We calculated the elastic constant C33, Young's modulus, formation energy and longitudinal speed of sound of 9 crystals that contain scandium with PET-OMat-S+D3(BJ), using UPET. The results are summarized in the table.

| crystal | C33 (GPa) | Young's modulus (GPa) | formation energy (eV/atom) | longitudinal speed of sound (km/s) |
|---|---|---|---|---|
| YSc5N6 (P4/mmm) | 398.55 | 359.53 | -2.06 | 9.192 |
| ScInN2 (R3m) | 219.27 | 124.23 | -0.89 | 6.123 |
| YScN2 (I4_1/amd) | 370.82 | 322.39 | -1.97 | 8.248 |
| Sc4CdAs4S (R3m) | 71.80 | 11.66 | -0.78 | 4.098 |
| LaScB2S6 (R-3) | 69.51 | 32.23 | -1.25 | 5.162 |
| LuScB2S6 (R-3) | 79.46 | 79.44 | -1.23 | 5.589 |
| YScGaN3 (P3m1) | 359.34 | 198.22 | -1.34 | 6.982 |
| YScN2 (R3m) | 209.98 | 100.04 | -1.65 | 6.496 |
| Sc4InN5 (I4/m) | 372.93 | 338.68 | -1.66 | 8.562 |

The highest Young's modulus in the table belongs to YSc5N6, at 359.53 GPa, and the lowest to Sc4CdAs4S, at 11.66 GPa. On the whole, the elastic constant C33 and the Young's modulus rise together: a higher elastic constant C33 mostly goes with a higher Young's modulus. Compare Sc4CdAs4S with LaScB2S6: the elastic constant C33 is 71.80 GPa for Sc4CdAs4S and 69.51 GPa for LaScB2S6, so Sc4CdAs4S has the higher elastic constant C33. Its Young's modulus, however, is lower, 11.66 GPa against 32.23 GPa.